### Crystals that contain lead: effective electron mass and band gap

In this exercise we look at 11 crystals that contain lead. Their effective electron mass and band gap were calculated with PBE+D3(BJ), using the unnamed plane-wave code, and are listed in the table.

<table>
<tr><th>crystal</th><th>structure</th><th>electron mass (mₑ)</th><th>band gap (eV)</th></tr>
<tr><td>TiPbN2</td><td>P3m1</td><td>0.47</td><td>0.4</td></tr>
<tr><td>Zn3Pb5O8</td><td>P4mm</td><td>0.39</td><td>0.5</td></tr>
<tr><td>HgPbTeSe</td><td>R3m</td><td>0.45</td><td>0.6</td></tr>
<tr><td>CdPbTeSe</td><td>R3m</td><td>0.40</td><td>0.8</td></tr>
<tr><td>HfPbN2</td><td>P3m1</td><td>0.44</td><td>1.0</td></tr>
<tr><td>HgPbI4</td><td>R-3m</td><td>0.46</td><td>1.2</td></tr>
<tr><td>ZnPbI4</td><td>R-3m</td><td>0.40</td><td>1.4</td></tr>
<tr><td>ZrPbBr2O2</td><td>P4mm</td><td>1.22</td><td>1.9</td></tr>
<tr><td>CdPbI4</td><td>P3m1</td><td>0.51</td><td>1.9</td></tr>
<tr><td>PbO</td><td>Pbcm</td><td>0.32</td><td>2.0</td></tr>
<tr><td>PbI2</td><td>R-3m</td><td>0.34</td><td>2.2</td></tr>
</table>

PbI2 has the largest band gap in the table, 2.2 eV, and TiPbN2 the smallest, 0.4 eV. For these crystals, the band gap does not follow the effective electron mass in any clear way. Averaged over the 4 crystals that contain iodine, the band gap is 1.7 eV, compared with 1.0 eV for the rest.